Table of band gaps for crystals of space group Pnma that contain oxygen

Calculations with vdW-DF-C09 in SIESTA 5.4.2 give the band gaps of the 8 crystals of space group Pnma that contain oxygen listed below. The crystal structures had been relaxed with r2SCAN before these calculations. The mean atomic mass in the table follows from the formula alone and needs no calculation.

| crystal | band gap (eV) | mean atomic mass (u) |
|---|---|---|
| WO2 | 0.00 | 72 |
| SrHfO3 | 4.12 | 63 |
| La2TiO5 | 3.40 | 51 |
| Ni2GeO4F2 | 0.00 | 32 |
| Cr2GeO4F2 | 1.12 | 31 |
| V2GeO4F2 | 0.00 | 31 |
| VO2 | 0.00 | 28 |
| Al2GeO4F2 | 4.30 | 25 |

The mean atomic mass does not follow the band gap in any clear way within this set.